This report covers 7 crystals that contain chlorine. Their minimum direct gap and effective electron mass were obtained from LDA calculations carried out in Quantum ESPRESSO and are given in the following table. Prior to these calculations, the crystal structures had been relaxed with PBE+D3(BJ).

```
crystal              minimum direct gap (eV)  electron mass (mₑ)
Cs2CaH2Cl2 (P4/mmm)                      3.6               1.072
ZnCl2 (R-3m)                             4.0               0.344
Li2CuBr2Cl (P3m1)                        2.1               0.345
K2CaH2Cl2 (P4/mmm)                       3.2               0.801
ScTaCl8 (P2)                             2.1               2.538
Na2CuBr2Cl (P3m1)                        1.4               0.291
HfCdCl6 (R3)                             3.5               1.206
```

The largest minimum direct gap in the table belongs to ZnCl2 (4.0 eV), the smallest to Na2CuBr2Cl (1.4 eV). No clear relation between minimum direct gap and effective electron mass is apparent in this table.